The table brings together 18 point defects in crystals that contain tungsten and their change in volume per atom, distance to the site's neighbours and density of states near the Fermi level, every figure the result of a calculation with r2SCAN, run in the unnamed code.

| crystal | crystal structure | defect | change in volume (%) | mean distance to neighbours (Å) | DOS within 0.4 eV of the Fermi level (states/eV per atom) |
|---|---|---|---|---|---|
| HfW2 | cubic Laves | V-doped, cell of 24 atoms | -0.8 | 2.6489 | 0.45 |
| WSi4C5 | R3m | V-doped, cell of 40 atoms | -0.5 | 1.9630 | 0.20 |
| W2MoSi6 | C2/m | Ni-doped, cell of 45 atoms | -0.1 | 2.5787 | 0.26 |
| W2B | I4/mcm | Mo-doped, cell of 24 atoms | -0.1 | 2.7609 | 0.51 |
| W | Pm-3n | Mo-doped, cell of 32 atoms | -0.1 | 2.8254 | 0.38 |
| Rh3W | P6_3/mmc | Mo-doped, cell of 24 atoms | 0.0 | 2.7080 | 0.70 |
| TaW2Mo2N5 | P-6m2 | 5% C | 0.1 | 2.1827 | 0.46 |
| CrAl10W | P312 | Ge-doped, cell of 36 atoms | 0.2 | 2.7858 | 0.24 |
| ZrWMo2Si4 | Pmm2 | Ag-doped, cell of 32 atoms | 0.2 | 2.5827 | 0.46 |
| WN | WC type | Nb-doped, cell of 36 atoms | 0.3 | 2.2108 | 0.49 |
| Al5W | P6_322 | Cd-doped, cell of 36 atoms | 1.1 | 2.8182 | 0.17 |
| W3Mo2 | Fmmm | 16.7% Nb | 1.1 | 2.7660 | 0.48 |
| WSi2 | I4/mmm | Nb-doped, cell of 48 atoms | 1.4 | 2.6807 | 0.14 |
| WB2 | P6_3/mmc | Ga-doped, cell of 48 atoms | 2.6 | 1.9143 | 0.26 |
| WSiGe | Cm | Bi-doped, cell of 36 atoms | 2.8 | 2.8019 | 0.18 |
| W2MoN3 | R32 | P-doped, cell of 24 atoms | 4.0 | 2.3477 | 0.48 |
| TaW3Si8 | I4/mmm | Bi-doped, cell of 24 atoms | 4.1 | 2.7644 | 0.20 |
| TiTaW2 | P2/m | 25% Bi | 5.9 | 3.0294 | 0.72 |

Knowing the change in volume per atom of a crystal in this table tells one little about its density of states near the Fermi level. The 6 crystals that contain silicon have a mean density of states near the Fermi level of 0.24 states/eV per atom, against 0.45 states/eV per atom for the rest. No crystal in the table has a density of states near the Fermi level above that of TiTaW2 with 25% Bi, which comes to 0.72 states/eV per atom, and none falls below that of Nb-doped WSi2, at 0.14 states/eV per atom.